I used GPAW 26.7.0 with PBEsol to calculate the densities of states near the Fermi level of the 6 crystals of space group Pmm2 that contain oxygen in this table. Structure relaxation was done earlier, with PBE. Unlike the other columns, the mean atomic mass follows directly from the formula. Calculations of this kind leave open whether all these crystals can be made. Some of them exist only on paper.

\begin{tabular}{lrr}
\hline
crystal & DOS within 0.2 eV of the Fermi level (states/eV per atom) & mean atomic mass (u) \\
\hline
KNb2BiO6 & 0.4 & 53.0 \\
Li2TiTeO6 & 0.1 & 28.5 \\
KTiTeO & 0.6 & 57.6 \\
LiInTeO & 0.3 & 66.3 \\
TaFePb2O6 & 0.2 & 74.7 \\
LiNbSO & 0.3 & 37.0 \\
\hline
\end{tabular}

The mean atomic mass and the density of states near the Fermi level do not appear to be related in any clear way here. Of all entries, KTiTeO comes out with the highest density of states near the Fermi level (0.6 states/eV per atom). The lowest density of states near the Fermi level is that of Li2TiTeO6, at 0.1 states/eV per atom.